**Summary: minimum direct gap and effective hole mass of crystals that contain molybdenum**

Using GPAW 26.7.0 with r2SCAN+D3(BJ), I calculated the minimum direct gap and effective hole mass of 9 crystals that contain molybdenum, and these are the values. The mean atomic mass is taken from the formula and is not an output of the calculations.

| crystal | minimum direct gap (eV) | hole mass (mₑ) | mean atomic mass (u) |
|---|---|---|---|
| MoS2 (R3m) | 1.793 | 0.71 | 53.4 |
| MoTeSe (P6_3mc) | 1.305 | 1.07 | 100.8 |
| WMoTeSe3 (C2/m) | 1.230 | 1.08 | 107.4 |
| WMoS4 (Pmmn) | 1.677 | 0.70 | 68.0 |
| Mo2TeS3 (Cm) | 1.438 | 0.96 | 69.3 |
| MoS2 (P6_3/mmc) | 1.735 | 0.73 | 53.4 |
| WMo3Se4S4 (P3m1) | 0.982 | 0.96 | 76.3 |
| W2Mo2Se7S (Pm) | 1.375 | 0.86 | 95.4 |
| MoSe2 (R3m) | 1.547 | 0.90 | 84.6 |

At the top of the range in minimum direct gap is MoS2 (R3m) with 1.793 eV, at the bottom WMo3Se4S4 with 0.982 eV. In general, where the effective hole mass is larger, the minimum direct gap tends to be smaller. MoTeSe and WMo3Se4S4 go against this. MoTeSe has the larger effective hole mass of the two (1.07 mₑ against 0.96 mₑ), but its minimum direct gap of 1.305 eV is larger than the 0.982 eV of WMo3Se4S4.